### A table of densities of states near the Fermi level for crystals that contain copper

For 8 crystals that contain copper we list here the densities of states near the Fermi level, which were obtained from calculations with rSCAN, carried out in Quantum ESPRESSO. Before these calculations were made, the structures had been relaxed with a different method, r2SCAN. Unlike the other columns, the mean atomic mass requires no calculation of this kind, since it is fixed by the formula alone.

```
crystal   structure  DOS within 0.2 eV of the Fermi level (states/eV per atom)  mean atomic mass (u)
Al2Cu          Immm                                                      0.321                 39.17
CuO        P4_2/mmc                                                      0.528                 39.77
LiCu2        P6/mmm                                                      0.278                 44.68
ZrCuN2         P3m1                                                      0.916                 45.70
NaCu2        P6/mmm                                                      0.267                 50.03
LaCu2        P6/mmm                                                      0.565                 88.67
Cu3Au    Cu3Au type                                                      0.272                 96.90
CuIrWMo        Pmm2                                                      0.648                133.89
```

- Of the crystals listed, ZrCuN2 has the highest density of states near the Fermi level, 0.916 states/eV per atom, and NaCu2 the lowest, at 0.267 states/eV per atom.
- If one sets the mean atomic mass against the density of states near the Fermi level, no consistent pattern emerges for these crystals.
- Although the density of states near the Fermi level of NaCu2 (0.267 states/eV per atom) is close to that of Cu3Au (0.272 states/eV per atom), the two are clearly apart in mean atomic mass, with 50.03 u against 96.90 u.